## Table of maximum gap near the Fermi level and distance to the site's neighbours for point defects in crystals that contain silicon

The table lists the calculated maximum gap near the Fermi level and distance to the site's neighbours of 15 point defects in crystals that contain silicon, obtained with PBEsol in VASP.

| crystal | crystal structure | defect | max. gap near the Fermi level (eV) | mean distance to neighbours (Å) |
|---|---|---|---|---|
| MgSiO3 | C2/c | 4.17% N | 2.80 | 1.69 |
| SiO2 | P4_12_12 | 12.5% Sb | 3.22 | 1.98 |
| SiC | wurtzite | 12.5% Al, −0.5% biaxial strain in the (0001) plane | 1.90 | 1.97 |
| SiN2 | Pa-3 | Ge-doped, cell of 24 atoms | 4.20 | 1.97 |
| SiGe2SnO8 | C2/m | 12.5% Cl | 0.72 | 2.48 |
| Hg6Si2O7 | C2/m | 16.7% Cd | 1.07 | 2.13 |
| Si2CO2 | – | Ga-doped, sheet, cell of 20 atoms | 1.61 | 1.92 |
| Si3N4 | I-43d | 12.5% O | 3.09 | 1.81 |
| SiS2 | – | Cl-doped, sheet, cell of 36 atoms | 1.46 | 2.26 |
| ZnSiO3 | R32 | Cd-doped, cell of 40 atoms | 2.88 | 2.10 |
| Os2Si3 | Pbcn | P-doped, cell of 40 atoms | 0.52 | 2.63 |
| La2SiO5 | P2_1/c | Sb-doped, cell of 32 atoms | 2.24 | 1.97 |
| CdCu2SiSe4 | I-4 | Ag-doped, cell of 32 atoms | 0.42 | 2.56 |
| Mg4TiSiO8 | P3m1 | 4.17% F | 4.39 | 2.01 |
| ZnBeSi2As4 | I-4 | Hg-doped, cell of 32 atoms | 0.96 | 2.55 |

Maximum gap near the Fermi level and distance to the site's neighbours tend to move in opposite directions, a larger maximum gap near the Fermi level mostly going with a smaller distance to the site's neighbours. The tendency does not hold for Mg4TiSiO8 with 4.17% F and MgSiO3 with 4.17% N: the maximum gap near the Fermi level of Mg4TiSiO8 with 4.17% F is larger (4.39 eV against 2.80 eV), while its distance to the site's neighbours is larger (2.01 Å against 1.69 Å). The largest maximum gap near the Fermi level, 4.39 eV, belongs to Mg4TiSiO8 with 4.17% F, the smallest, 0.42 eV, to Ag-doped CdCu2SiSe4.